Calculated electron affinity and band gap for films with (010) faces that contain nitrogen

Calculations with PBEsol in VASP 6.6.1 gave the electron affinity and band gap for 9 films with (010) faces that contain nitrogen, which are tabulated below.

| crystal | crystal structure | film | electron affinity (eV) | band gap (eV) |
|---|---|---|---|---|
| Y2Al4Ga3N9(010) | – | 14 Å, Y at the surface | 1.811 | 1.1 |
| ScGaN2(010) | Pmc2_1 | 11.8 Å | 2.165 | 1.7 |
| ScAlN2(010) | C2/m | 6.0 Å | 2.661 | 1.2 |
| Y2Sc3N5(010) | Immm | 4.6 Å | 2.662 | 0.4 |
| Sc2InN3(010) | Immm | 4.5 Å | 2.751 | 1.4 |
| Al2GaN3(010) | – | 14 Å, Al at the surface | 3.359 | 2.3 |
| Al2GaInN4(010) | – | 12 Å, Ga at the surface | 4.263 | 1.3 |
| AlGaInN3(010) | Cm | 6.5 Å | 4.299 | 1.2 |
| Al2In2PN3(010) | Cm | 8.8 Å | 4.491 | 0.9 |

No clear relation between the electron affinity and the band gap was found in this table. The electron affinity ranged from 1.811 eV for Y2Al4Ga3N9(010) to 4.491 eV for Al2In2PN3(010). For ScAlN2(010) and Y2Sc3N5(010), the electron affinity was almost equal (2.661 eV against 2.662 eV), whereas the band gap differed clearly (1.2 eV against 0.4 eV).